In this section we look at 12 films that contain oxygen, whose ionisation energy and electron affinity were calculated with HSE06@PBE in GPAW and are given in the table below. The crystal structures used here had been relaxed beforehand with PBE.

| crystal | crystal structure | film | ionisation energy (eV) | electron affinity (eV) |
|---|---|---|---|---|
| ZnSnO3(001) | C2/m | 6.0 Å | 8.9 | 5.623 |
| Cd2As2O7(110) | C2/m | 16.7 Å | 8.6 | 5.203 |
| AgIO4(110) | I-42m | 3.7 Å | 8.4 | 5.482 |
| ZrO2(001) | P2_1/c | 10.6 Å | 8.4 | 2.554 |
| HfO2(100) | Pca2_1 | 13.2 Å | 8.3 | 2.342 |
| ZrGeO4(100) | I-4m2 | 5.8 Å | 7.7 | 3.537 |
| Ge2N2O(010) | Cmc2_1 | 5.8 Å | 7.3 | 4.579 |
| ZrSiO4(100) | I-4m2 | 5.6 Å | 7.1 | 2.155 |
| Ta2O5(010) | Pmmn | 13.1 Å | 6.8 | 3.949 |
| MgSiO3(0001) | R-3 | 13.7 Å | 6.5 | 0.911 |
| ZrSO(001) | P2_13 | 11.5 Å | 5.5 | 2.303 |
| NaBiO2(001) | C2/c | 9.6 Å | 5.4 | 2.447 |

- On the whole, crystals with a higher ionisation energy also tend to have a larger electron affinity, although the trend is not without exceptions.
- HfO2(100) is one case that doesn't fit. Its ionisation energy of 8.3 eV is higher than the 6.8 eV of Ta2O5(010). Its electron affinity of 2.342 eV is smaller than the 3.949 eV of Ta2O5(010).
- Although the ionisation energy of AgIO4(110), 8.4 eV, is close to that of HfO2(100), 8.3 eV, the electron affinity of the two is clearly different: 5.482 eV against 2.342 eV.